Table of elastic constant C44, density of states near the Fermi level and longitudinal speed of sound for crystals that contain rhodium

Calculated values of elastic constant C44, density of states near the Fermi level and longitudinal speed of sound are given for 13 crystals that contain rhodium. All calculations were carried out in Quantum ESPRESSO 7.5 at the PBEsol level.

| crystal | structure | C44 (GPa) | DOS within 0.2 eV of the Fermi level (states/eV per atom) | longitudinal speed of sound (km/s) |
|---|---|---|---|---|
| NbRhIr2 | P4/mmm | 246.07 | 0.42 | 5.982 |
| LiAl2Rh | Heusler | 104.39 | 0.37 | 6.487 |
| Ga2RhRu | Heusler | 107.11 | 0.28 | 5.835 |
| NaRhO2 | R-3m | 56.76 | 0.23 | 6.044 |
| PtRhMo6 | Pm-3 | 68.57 | 1.18 | 5.934 |
| LaRh2Si2 | I4/mmm | 101.87 | 0.52 | 5.764 |
| MnRh | CsCl type | 122.62 | 0.77 | 5.813 |
| YRh | CsCl type | 40.60 | 0.53 | 4.570 |
| VRh3 | Cu3Au type | 220.61 | 0.59 | 6.843 |
| ZnRh | CsCl type | 119.81 | 0.78 | 5.418 |
| BaRh2P2 | I4/mmm | 39.19 | 0.63 | 4.893 |
| NbRh | P4/mmm | 118.30 | 0.81 | 5.864 |
| YRh2 | cubic Laves | 90.38 | 0.55 | 5.346 |

The densities of states near the Fermi level range from 0.23 states/eV per atom for NaRhO2 to 1.18 states/eV per atom for PtRhMo6. For the crystals listed here, the density of states near the Fermi level and the longitudinal speed of sound appear to be unrelated. A comparison of LaRh2Si2 and YRh shows that a similar density of states near the Fermi level (0.52 states/eV per atom, 0.53 states/eV per atom) does not imply a similar longitudinal speed of sound (5.764 km/s, 4.570 km/s).